**Calculated formation energy, density and lattice parameter a for crystals of space group P422**

The following data cover 11 crystals of space group P422. For each, the table gives the formation energy, density and lattice parameter a, calculated with PBEsol in Quantum ESPRESSO 7.5.

```
crystal,formation energy (eV/atom),density (g/cm³),a (Å)
In8NiCuAg2,-0.047,8.6,6.66
TiWTe8,-0.202,7.4,6.43
Nb8Ni2SiSn,-0.198,8.5,6.25
ZrHfTi2O8,-3.350,6.6,5.05
TaNbSe8,-0.567,6.8,5.89
Cs3KAg4F12,-1.871,5.4,6.24
TaNbTe8,-0.286,7.5,6.51
HfTi2NbO8,-3.075,6.8,5.01
CsK3Ag4F12,-1.850,4.6,6.14
HfNbGe2O8,-2.375,7.6,5.07
LiAuRh2Pb8,-0.096,12.6,6.88
```

Among these crystals the formation energy is highest for In8NiCuAg2 and lowest for ZrHfTi2O8, with values of -0.047 eV/atom and -3.350 eV/atom. As a rule, crystals with a higher formation energy also have a larger lattice parameter a, though the tendency is not strict.

Nb8Ni2SiSn and TaNbTe8 show an exception. The formation energy is higher for Nb8Ni2SiSn (-0.198 eV/atom, against -0.286 eV/atom for TaNbTe8), yet the lattice parameter a of Nb8Ni2SiSn is smaller: 6.25 Å against 6.51 Å. Averaged over the 3 crystals that contain hafnium, the formation energy is -2.933 eV/atom, compared with -0.640 eV/atom for the rest.